The minimum direct gap, formation energy and effective electron mass of 7 crystals of space group Aem2 were determined by rev-vdW-DF2 calculations in VASP 6.6.1 and are presented below. The mean atomic mass is fixed by the chemical formula and therefore does not depend on the calculations.

```
crystal,mean atomic mass (u),minimum direct gap (eV),formation energy (eV/atom),electron mass (mₑ)
MgSnO2,44,1.787,-2.0186,0.4
GeSnO2,56,2.139,-1.2581,0.4
InBN2,38,1.905,-0.3505,0.5
GaBN2,27,3.174,-0.6849,0.5
AlBN2,16,3.299,-1.1038,0.5
ZnSnO2,54,2.072,-1.3710,0.6
CdSnO2,66,1.682,-1.1899,1.4
```

Of all entries, AlBN2 shows the largest minimum direct gap, 3.299 eV, whereas the minimum direct gap of CdSnO2, 1.682 eV, is the smallest. In general, the mean atomic mass is lower where the minimum direct gap is larger, although the relation is not strict. This tendency is not without exceptions. Although GeSnO2 has the larger minimum direct gap (2.139 eV against 1.787 eV for MgSnO2), its mean atomic mass of 56 u is higher than that of MgSnO2, 44 u.